Below are substitution energy and density of states near the Fermi level of 9 point defects in crystals that contain germanium. None of the values is measured. They were computed in Quantum ESPRESSO with PBEsol.

| crystal | crystal structure | defect | substitution energy (eV) | DOS within 0.4 eV of the Fermi level (states/eV per atom) |
|---|---|---|---|---|
| MoGe2 | I4/mmm | Pb-doped, +1% biaxial strain in the (001) plane, cell of 27 atoms | 4.70 | 0.32 |
| Pd2SiGe | Pmc2_1 | C-doped, cell of 32 atoms | 4.34 | 0.29 |
| Cu2GeS3 | Imm2 | P-doped, cell of 30 atoms | 0.97 | 0.21 |
| GePb | P3m1 | Ag-doped, cell of 24 atoms | 0.50 | 0.42 |
| Cu3Ge | P-6m2 | As-doped, cell of 36 atoms | 0.23 | 0.34 |
| Si7Ge | R-3m | Sb-doped, +0.8% biaxial strain in the (0001) plane, cell of 32 atoms | 0.13 | 0.45 |
| SiGeSn | P3m1 | Ga-doped, cell of 24 atoms | 0.02 | 0.13 |
| Ge3C | P-4m2 | P-doped, cell of 32 atoms | -1.28 | 0.15 |
| Cu2GeO4 | I4_1/amd | Al-doped, cell of 28 atoms | -2.53 | 0.49 |

Pb-doped MoGe2 has the highest substitution energy in the table: 4.70 eV. Al-doped Cu2GeO4 has the lowest: -2.53 eV. In this set, the substitution energy does not follow the density of states near the Fermi level in any clear way.

The defects are neutral. Their energies refer to atoms exchanged with the pure elements.